Computed maximum atomic spin moments: crystals that contain oxygen

We calculated the maximum atomic spin moments for 6 crystals that contain oxygen and collected the results in the table below. The method was PBEsol, and the program was SIESTA 5.4.2. The structures used here came from an earlier relaxation with LDA. The mean atomic mass depended only on the formula, so it was not part of the calculated results.

```
crystal        structure  max. spin moment of an atom (μB)  mean atomic mass (u)
Sr4ZrTiMn2O12     I4/mmm                             2.541                  39.6
Zn3CuO4             C2/m                             0.000                  40.5
HfTiNbO6            P3m1                             0.495                  46.1
Hf2VWO8             Cmmm                             1.960                  60.0
FeCoPb2O6          Fm-3m                             2.580                  62.5
MnPdSeO               Cm                             3.013                  64.1
```

As a rule, a larger maximum atomic spin moment went along with a higher mean atomic mass in this table. The rule was a tendency, and it had exceptions. The trend did not hold for every pair. Sr4ZrTiMn2O12 had the larger maximum atomic spin moment (2.541 μB against 0.495 μB), yet its mean atomic mass (39.6 u) was lower than that of HfTiNbO6 (46.1 u). A close look at Sr4ZrTiMn2O12 and FeCoPb2O6 was useful. Their maximum atomic spin moment was almost equal, 2.541 μB and 2.580 μB, yet the mean atomic mass was 39.6 u for Sr4ZrTiMn2O12 and 62.5 u for FeCoPb2O6.